For 8 single layers, the electron affinity, ionisation energy and band gap were calculated with SCAN using VASP, and the results are given below. These calculations start from structures relaxed with another method, PBE.

| crystal | electron affinity (eV) | ionisation energy (eV) | band gap (eV) |
|---|---|---|---|
| Bi4Se3S3 | 5.28 | 6.3 | 1.063 |
| Hf3SeS5 | 5.10 | 6.5 | 1.362 |
| Sc4Se3S3 | 5.03 | 6.9 | 1.873 |
| Bi2TeSe2 | 4.95 | 6.2 | 1.227 |
| Sb2TeSe2 | 4.88 | 5.7 | 0.867 |
| WMoS4 | 4.26 | 6.1 | 1.802 |
| Ge4Te3Se | 3.53 | 4.4 | 0.896 |
| MgZnCl4 | 3.23 | 8.4 | 5.139 |

As a tendency, the band gap grows with the ionisation energy across these crystals. Against this tendency, Bi4Se3S3 combines a higher ionisation energy than WMoS4 (6.3 eV against 6.1 eV) with a band gap that is smaller (1.063 eV against 1.802 eV). The largest band gap in the table belongs to MgZnCl4 (5.139 eV), the smallest to Sb2TeSe2 (0.867 eV). The 3 crystals that contain tellurium have a mean band gap of 0.997 eV, the others a mean of 2.248 eV.